For 6 crystals that contain copper, the net spin moments per atom given below were calculated with HSE03 using the unnamed plane-wave code. Before these calculations, the crystal structures had been relaxed with PBE. The mean atomic mass needs no calculation beyond the formula itself.

```
crystal              net moment per atom (μB)  mean atomic mass (u)
BaCu2GeO4 (P-3m1)                        0.10                 50.13
Mg2ZnCuO4 (R3m)                          0.12                 30.19
CdCu3O4 (P3m1)                           0.38                 45.88
Cd2Co3Cu3N2 (P-4m2)                      0.47                 62.03
FeCuTeO (P3m1)                           1.06                 65.75
FeCuSeO (P3m1)                           1.17                 53.59
```

Of all entries, FeCuSeO has the largest net spin moment per atom (1.17 μB) and BaCu2GeO4 has the smallest (0.10 μB). A larger net spin moment per atom tends to go with a higher mean atomic mass in this table. The tendency does not hold for Mg2ZnCuO4 and BaCu2GeO4. Although Mg2ZnCuO4 has the larger net spin moment per atom, 0.12 μB compared with 0.10 μB, its mean atomic mass of 30.19 u is lower than the 50.13 u of BaCu2GeO4.